This report covers 7 films with (100) faces that contain tungsten. Their mean nearest-neighbour distance, work function, density of states near the Fermi level and surface energy were obtained from PBE calculations carried out with CP2K.

| crystal | crystal structure | film | mean nearest-neighbour distance (Å) | work function (eV) | DOS within 0.2 eV of the Fermi level (states/eV per atom) | surface energy (J/m²) |
|---|---|---|---|---|---|---|
| TaW(100) | Cmmm | 12.8 Å | 2.7237 | 3.91 | 0.997 | 3.50 |
| NiW2(100) | I4/mmm | 8.0 Å | 2.5791 | 4.04 | 0.923 | 2.75 |
| WGe2(100) | I4/mmm | 10.0 Å | 2.6708 | 4.69 | 0.594 | 1.88 |
| TaWO4(100) | Cmmm | 7.0 Å | 1.9596 | 4.74 | 0.690 | 1.29 |
| WSiGe(100) | I4mm | 8.1 Å | 2.5995 | 4.77 | 0.551 | 2.21 |
| TiWO4(100) | Cmmm | 13.3 Å | 1.9219 | 4.83 | 0.530 | 0.76 |
| WSi2(100) | I4/mmm | 8.1 Å | 2.5633 | 5.04 | 0.576 | 2.70 |

Crystals with a larger work function tend to have a lower density of states near the Fermi level, though this is not a strict rule. Compare TaWO4(100) with WGe2(100). Although TaWO4(100) has a larger work function (4.74 eV versus 4.69 eV), its density of states near the Fermi level is higher (0.690 states/eV per atom versus 0.594 states/eV per atom).